For this table I ran the unnamed code with r2SCAN on 6 crystals of space group P-6m2 and took their c-axis product of resistivity and mean free path and volume per atom from the output.

| crystal | c-axis product of resistivity and mean free path (×10⁻¹⁶ Ω m²) | volume per atom (Å³) |
|---|---|---|
| IrRu5 | 5.0 | 13.6 |
| Ru5Mo | 5.8 | 13.8 |
| In2Ni3Sn | 7.2 | 17.0 |
| TiTaAg2 | 14.4 | 17.2 |
| InCu2Ag | 10.9 | 17.7 |
| Cu2AgSb | 7.9 | 17.8 |

I get the largest volume per atom for Cu2AgSb (17.8 Å³) and the smallest volume per atom for IrRu5 (13.6 Å³). As far as I can see, volume per atom and c-axis product of resistivity and mean free path tend to rise together here. Compare Cu2AgSb with TiTaAg2. The volume per atom of Cu2AgSb is 17.8 Å³, that of TiTaAg2 17.2 Å³, but the c-axis product of resistivity and mean free path of Cu2AgSb, 7.9 ×10⁻¹⁶ Ω m², is smaller than that of TiTaAg2, 14.4 ×10⁻¹⁶ Ω m². Split by whether they contain silver, the crystals give mean volumes per atom of 17.6 Å³ (those 3) and 14.8 Å³ (the rest).